Here are 6 point defects in crystals that contain sulfur. For each one the table gives the maximum gap near the Fermi level and defect formation energy. These are calculated values, from PBEsol runs in VASP 6.6.1.

```
crystal  crystal structure                                                                        defect  max. gap near the Fermi level (eV)  defect formation energy (eV)
Cd2HgS3               P3m1                             Hg-on-Cd antisite (site 2 of 2), cell of 24 atoms                                 0.2                          0.90
FeRuS4                P2/m  Fe-on-Ru antisite, +1.5% biaxial strain in the (010) plane, cell of 24 atoms                                 0.6                         −0.01
Y2Se2S               P-6m2    Se-on-S antisite, −1% biaxial strain in the (0001) plane, cell of 35 atoms                                 0.7                          0.90
Bi2SO2              I4/mmm                                                   O vacancy, cell of 24 atoms                                 0.7                          3.43
WMo2S6                   –                                            W vacancy, sheet, cell of 35 atoms                                 0.8                          7.46
Al2SeS                   –                                    Al-on-Se antisite, sheet, cell of 36 atoms                                 1.0                          3.93
```

On the whole, a crystal with a larger maximum gap near the Fermi level also has a higher defect formation energy. This is a tendency, not a law. The Fe-on-Ru antisite in FeRuS4 and the Hg-on-Cd antisite in Cd2HgS3 break the pattern. With 0.6 eV against 0.2 eV, the Fe-on-Ru antisite in FeRuS4 has the larger maximum gap near the Fermi level. Its defect formation energy of −0.01 eV is lower than the 0.90 eV of the Hg-on-Cd antisite in Cd2HgS3. The defects are neutral. Their energies are for atoms exchanged with the pure elements.